## Elastic constant C44, bulk modulus, lattice parameter a and elastic constant C13 in crystals of space group P-4m2 that contain ruthenium, calculated values

Each row gives one of 11 crystals of space group P-4m2 that contain ruthenium, with the elastic constant C44, bulk modulus, lattice parameter a and elastic constant C13 calculated with PET-OMat-S in UPET 0.3.1.

```
crystal      C44 (GPa)  bulk modulus (GPa)   a (Å)  C13 (GPa)
Nb2Co3Ru3       145.04              227.83  3.7868      189.2
FeNi3PtRu3      144.65              214.03  3.7279      164.6
RuW7             81.70              278.23  5.0590      162.6
Co2Ni3Ru3       142.77              207.05  3.6115      159.1
FeCo3Ni3Ru      129.79              176.13  3.5829      146.7
NiPd2RuGe2       26.65              156.51  3.7166      143.1
MnCo2Ni4Ru      123.52              167.94  3.5941      139.9
Co3Ni3Ru2       135.31              172.04  3.6155      139.8
Sc2Pd3Ru3C2      23.55              191.22  4.1130      130.1
HfVRu2O8         30.28              167.60  3.8732      124.8
Sc2Fe3Ru3C2      80.36              166.55  3.9719       77.0
```

Where the bulk modulus is higher, the elastic constant C13 is usually higher as well. One exception is Sc2Pd3Ru3C2. It has a higher bulk modulus than NiPd2RuGe2, 191.22 GPa against 156.51 GPa, but a lower elastic constant C13, 130.1 GPa against 143.1 GPa. RuW7 has the highest bulk modulus in the table (278.23 GPa). The lowest belongs to NiPd2RuGe2 (156.51 GPa). For MnCo2Ni4Ru and Sc2Fe3Ru3C2, the bulk modulus is close, at 167.94 GPa and 166.55 GPa. The elastic constant C13, at 139.9 GPa and 77.0 GPa, is not. Such calculations leave open whether all of these crystals can be made. Several are known only on paper.